This table records the maximum atomic spin moment, distance to the site's neighbours and change in volume per atom calculated for 7 point defects in crystals that contain carbon. The unnamed code was used with PBEsol throughout.

```
crystal  crystal structure                      defect  max. spin moment of an atom (μB)  mean distance to neighbours (Å)  change in volume (%)
AgCSN                 C2/c  Bi-doped, cell of 32 atoms                             0.110                           2.2296                  3.71
Al4CO4              Cmc2_1                    6.25% Pb                             0.290                           2.2681                  2.40
CuCSN                  R3m  Al-doped, cell of 52 atoms                             0.390                           1.7301                  0.99
Al4C3                 R-3m  Fe-doped, cell of 49 atoms                             3.083                           1.9236                 −0.10
CuBC4N4              P-43m  Co-doped, cell of 40 atoms                             1.715                           1.8748                 −0.53
CsAgC2            P4_2/mmc  As-doped, cell of 32 atoms                             0.236                           1.7342                 −0.59
FeCO3                 R-3c                     16.7% N                             3.466                           1.3028                 −1.20
```

Of the crystals in the table, Al4CO4 with 6.25% Pb had the largest distance to the site's neighbours, at 2.2681 Å, and FeCO3 with 16.7% N the smallest, at 1.3028 Å. Crystals with a larger distance to the site's neighbours mostly had a larger change in volume per atom as well. One counterexample was Co-doped CuBC4N4, whose distance to the site's neighbours of 1.8748 Å was larger than that of Al-doped CuCSN, at 1.7301 Å. Its change in volume per atom, −0.53 %, was nevertheless smaller than the 0.99 % found for Al-doped CuCSN.